Here we look at 6 crystals that contain rhodium. The table shows their maximum zone-centre phonon frequency without LO shift and band gap. We calculated these values with HSE06, using the unnamed plane-wave code.

```
crystal             max. phonon at Γ, no LO shift (cm⁻¹)  band gap (eV)
RhSn2 (fluorite)                                     165           0.00
LiYRhSb (F-43m)                                      342           1.03
Pt3Rh (Cu3Au type)                                   210           0.00
PtRh3 (Cu3Au type)                                   233           0.00
LiScRhSb (F-43m)                                     380           1.18
LiLuRhSb (F-43m)                                     348           0.91
```

Let us compare averages. The 3 crystals that contain antimony have a mean band gap of 1.04 eV. The rest have a mean band gap of 0.00 eV. Now compare the band gap with the maximum zone-centre phonon frequency without LO shift. Crystals with a larger band gap mostly have a higher maximum zone-centre phonon frequency without LO shift as well. This is a tendency, not a strict rule. Here is one exception. The band gap of LiYRhSb is 1.03 eV, and that of LiLuRhSb is 0.91 eV. So LiYRhSb has the larger band gap. But the maximum zone-centre phonon frequency without LO shift of LiYRhSb is lower: 342 cm⁻¹, compared with 348 cm⁻¹ for LiLuRhSb.